The entries of the following table give the volume per atom and lattice parameter c of 6 crystals of space group P4/mmm that contain bromine, as computed with r2SCAN+D4 in VASP 6.6.1. The column for the mean atomic mass requires no calculation, as its values are determined by the chemical formula alone.

```
crystal    mean atomic mass (u)  volume per atom (Å³)  c (Å)
K2IBr                     71.25                 34.95   8.23
CsRbIBr                  106.30                 50.45   7.29
InSb2BrO4                 62.78                 15.58   8.97
Cs2IBr                   118.16                 44.00   8.91
Li6BrClO2                 18.90                 11.69   7.78
InP2BrO4                  40.08                 12.91   8.45
```

Neither a rising nor a falling tendency of the volume per atom with the lattice parameter c can be made out in these data. The two ends of the range in lattice parameter c are marked by InSb2BrO4, with 8.97 Å, and by CsRbIBr, with 7.29 Å. Comparing InSb2BrO4 with Cs2IBr is instructive here: their lattice parameter c differs only slightly, 8.97 Å against 8.91 Å, while their volume per atom is clearly different, 15.58 Å³ against 44.00 Å³.